**Calculated electron affinity and ionisation energy for films with (110) faces**

Listed here are 8 films with (110) faces together with their electron affinity and ionisation energy, which were obtained from rev-vdW-DF2 calculations in VASP 6.6.1. For every crystal, the structure entering these calculations had first been relaxed with r2SCAN.

\begin{tabular}{lrrrr}
\hline
crystal & crystal structure & film & electron affinity (eV) & ionisation energy (eV) \\
\hline
ThCl4(110) & I4\_1/amd & 17.9 Å & 4.7 & 8.3 \\
Zn3SO2(110) & Cmc2\_1 & 15.3 Å & 4.9 & 6.5 \\
AgGaS2(110) & I-42d & 8.0 Å & 4.5 & 6.2 \\
InAgSe2(110) & I-42d & 4.3 Å & 4.2 & 6.0 \\
BP(110) & zinc blende & 6.4 Å & 5.3 & 5.9 \\
MgGeP2(110) & I-42d & 4.1 Å & 4.4 & 5.8 \\
InSb(110) & zinc blende & 4.6 Å & 4.0 & 4.9 \\
ThPdSn(110) & half-Heusler & 14.2 Å & 3.7 & 3.7 \\
\hline
\end{tabular}

Of all entries, ThPdSn(110) has the smallest electron affinity at 3.7 eV, whereas BP(110) reaches 5.3 eV, the largest electron affinity listed. Crystals with a higher ionisation energy tend to have a larger electron affinity as well. An exception is ThCl4(110): its ionisation energy (8.3 eV) is higher than that of BP(110) (5.9 eV), yet its electron affinity, 4.7 eV, is smaller than that of BP(110) (5.3 eV). Close agreement in ionisation energy between InAgSe2(110) (6.0 eV) and BP(110) (5.9 eV) is not matched by their electron affinity, which is 4.2 eV and 5.3 eV.